Table of shear modulus, Debye temperature and bulk modulus for crystals of two elements

The table lists the shear modulus, Debye temperature and bulk modulus of 12 crystals of two elements. I calculated all values with revPBE in GPAW.

| crystal | shear modulus (GPa) | elastic Debye temperature (K) | bulk modulus (GPa) |
|---|---|---|---|
| AlN (zinc blende) | 117 | 910.3 | 187.6 |
| TiCo (CsCl type) | 68 | 449.9 | 157.4 |
| Si5Ge3 (P-43m) | 57 | 479.6 | 75.0 |
| SiGe (zinc blende) | 55 | 447.4 | 71.9 |
| MgO (wurtzite) | 47 | 602.7 | 107.9 |
| SiGe7 (P-43m) | 43 | 346.3 | 56.9 |
| GaAs (zinc blende) | 39 | 318.2 | 57.7 |
| ScSb (rock salt) | 34 | 283.6 | 63.2 |
| ScBi (rock salt) | 29 | 215.3 | 55.7 |
| PbS (rock salt) | 29 | 219.4 | 49.0 |
| PbSe (rock salt) | 26 | 193.4 | 43.2 |
| PbTe (rock salt) | 23 | 171.9 | 35.4 |

Where the Debye temperature is higher, the shear modulus is mostly higher too. An exception to this is MgO. Its Debye temperature (602.7 K) is higher than that of TiCo (449.9 K), yet its shear modulus (47 GPa) is lower than the 68 GPa of TiCo.